We ran PET-OMat-S calculations in UPET on 9 crystals of three elements, and the table shows the resulting density, formation energy and mean nearest-neighbour distance. Note on the columns: the mean atomic mass follows from the formula alone and does not depend on the calculations.

```
crystal           mean atomic mass (u)  density (g/cm³)  formation energy (eV/atom)  mean nearest-neighbour distance (Å)
GaInSe3 (R3c)                    84.29              5.7                     -0.4081                                2.578
CoNi2Pd (I-4m2)                  70.68              9.8                      0.0406                                2.568
Co3IrRu2 (P-3m1)                 95.19             12.4                      0.1328                                2.546
Mg5TeS4 (I-4m2)                  37.74              2.5                     -1.2837                                2.512
CoNi6Pd (R-3m)                   64.69              9.3                      0.1129                                2.398
Zn2SeS (I-42d)                   60.45              4.6                     -0.7598                                2.396
TaWN2 (P4/mmm)                   98.20             15.3                     -0.3490                                2.194
ScAl3N4 (Pm)                     22.74              3.3                     -1.4624                                1.916
YNiC2 (Amm2)                     42.91              5.8                     -0.3928                                1.832
```

Crystals with a higher formation energy mostly have a higher density as well, although the trend is not strict. CoNi6Pd and TaWN2 break the pattern: CoNi6Pd has the higher formation energy of the two (0.1129 eV/atom versus -0.3490 eV/atom), and still its density (9.3 g/cm³) is lower than that of TaWN2 (15.3 g/cm³).